# Calculated elastic constant C33 and Debye temperature of crystals of space group P4/mmm

This table gives calculated values of the elastic constant C33 and Debye temperature for 8 crystals of space group P4/mmm. The calculations were carried out with PBEsol in the unnamed plane-wave code.

```
crystal,C33 (GPa),elastic Debye temperature (K)
Mg2HfTiO6,362.39,585.8
Ti2SnPbO6,319.19,529.4
NbGaCo2,306.87,448.2
Al5PtW2,266.32,369.5
Al3Cu2Ru,227.33,508.0
TiGa,200.31,459.2
Al3NiAg2,134.39,335.0
La2CuAg,62.06,175.9
```

In general, the Debye temperature is higher where the elastic constant C33 is higher, with some exceptions. The comparison of NbGaCo2 with Al3Cu2Ru runs against this pattern. Although NbGaCo2 has a higher elastic constant C33 (306.87 GPa versus 227.33 GPa), its Debye temperature of 448.2 K is lower than that of Al3Cu2Ru (508.0 K). The highest Debye temperature in the table belongs to Mg2HfTiO6 (585.8 K), while La2CuAg has the lowest (175.9 K).